Calculated estimated Vickers hardness and Poisson's ratio for crystals that contain arsenic

The table below lists estimated Vickers hardness and Poisson's ratio for 13 crystals that contain arsenic, all calculated with WC in GPAW 26.7.0.

```
crystal,structure,estimated Vickers hardness (GPa),Poisson's ratio
Al2SbAs,P-4m2,5.05,0.2725
Ga5As4P,I-4,6.54,0.2552
Al4As3P,Amm2,6.18,0.2721
AlB2AsP2,I-4m2,13.32,0.2128
Al3As2P,P3m1,6.26,0.2724
AlGaB2As4,P-42m,9.51,0.2322
AlAs,wurtzite,5.73,0.2774
InAs,zinc blende,3.96,0.3000
GaAs,wurtzite,6.18,0.2580
Al3AsP2,I-4m2,6.57,0.2750
In2AsP,P-4m2,4.34,0.2971
Ga4As3P,Amm2,6.60,0.2555
AlInAs2,P-4m2,4.88,0.2859
```

The Poisson's ratio of InAs is highest in the table at 0.3000, while that of AlB2AsP2 is lowest at 0.2128. There is a general tendency for a higher estimated Vickers hardness to come with a lower Poisson's ratio. Al3AsP2 and GaAs don't fit this. The estimated Vickers hardness of Al3AsP2 is higher (6.57 GPa vs. 6.18 GPa), but its Poisson's ratio of 0.2750 is higher than the 0.2580 of GaAs. If we group the 3 crystals that contain indium on their own, their Poisson's ratio averages 0.2943. The others average 0.2583.